# Surface energy and band gap for a set of films that contain oxygen

Calculations with PBEsol in GPAW supply the surface energy and band gap of 9 films that contain oxygen, and these values make up the table below.

| crystal | crystal structure | film | surface energy (J/m²) | band gap (eV) |
|---|---|---|---|---|
| AgO(101) | P4_2/mmc | 5.6 Å | 0.48 | 0.0 |
| Na4IrO4(001) | I4/m | 7.0 Å | 0.51 | 0.0 |
| Y2TeO6(10-11) | R-3 | 4.9 Å | 0.76 | 2.9 |
| Ce2O3(0001) | P-3m1 | 5.9 Å | 0.81 | 0.0 |
| HfWO4(100) | Cmmm | 6.8 Å | 0.84 | 0.0 |
| MgSiO3(100) | C2/m | 15.5 Å | 1.11 | 3.3 |
| Sn3PbO8(100) | Cmmm | 3.4 Å | 1.54 | 0.0 |
| SbO2(001) | C2/c | 11.7 Å | 1.59 | 0.0 |
| ZnO(110) | rock salt | 4.5 Å | 1.79 | 0.0 |

Of the crystals in the table, ZnO(110) has the highest surface energy, at 1.79 J/m², and AgO(101) the lowest, at 0.48 J/m². No consistent connection between the surface energy and the band gap can be discerned in these data.